The following table gives mean nearest-neighbour distance and density for 11 crystals of two elements. The values were obtained with PBE+D4, as implemented in VASP 6.6.1.

```
crystal     structure  mean nearest-neighbour distance (Å)  density (g/cm³)
SiC            P6_3mc                               1.8821              3.2
HgO            P3_121                               2.0708             10.6
GaS          P6_3/mmc                               2.3360              4.0
LiZn            Fd-3m                               2.6388              4.2
AlSb             Pa-3                               2.6521              4.7
As2Se3           R-3m                               2.6577              5.7
In2Se3           R-3m                               2.7205              6.2
CdS           WC type                               2.7522              5.8
Na2S     antifluorite                               2.8180              1.9
InSb      zinc blende                               2.8322              5.6
Sb2Te3           Pnma                               2.9113              6.6
```

For these crystals, the density and the mean nearest-neighbour distance appear unrelated. Of the crystals in the table, 3 contain sulfur. Their mean density is 3.9 g/cm³, while the others average 5.8 g/cm³. Of the crystals listed, HgO has the highest density (10.6 g/cm³) and Na2S the lowest (1.9 g/cm³).